**Calculated values: shear modulus, transverse speed of sound, lattice parameter a and heat capacity at 300 K of crystals of the CsCl type**

This table covers 8 crystals of the CsCl type. Their shear modulus, transverse speed of sound, lattice parameter a and heat capacity at 300 K were obtained from calculations with PBEsol in VASP.

| crystal | shear modulus (GPa) | transverse speed of sound (km/s) | a (Å) | isobaric heat capacity at 300 K (J/(K·mol of atoms)) |
|---|---|---|---|---|
| OsSi | 141.3 | 3.1 | 2.94 | 23 |
| ZrZn | 49.7 | 2.6 | 3.30 | 24 |
| InNi | 45.2 | 2.2 | 3.10 | 25 |
| TaW | 79.8 | 2.1 | 3.21 | 25 |
| BaZn | 18.6 | 1.9 | 3.99 | 26 |
| LuPd | 41.7 | 1.9 | 3.39 | 25 |
| RbBr | 9.9 | 1.6 | 4.08 | 27 |
| TiMo | 13.9 | 1.3 | 3.13 | 25 |

Crystals with a larger lattice parameter a generally have a higher heat capacity at 300 K as well. ZrZn has a larger lattice parameter a than InNi (3.30 Å against 3.10 Å), yet its heat capacity at 300 K is lower, at 24 J/(K·mol of atoms) against 25 J/(K·mol of atoms). The lattice parameter a ranges from 2.94 Å for OsSi to 4.08 Å for RbBr.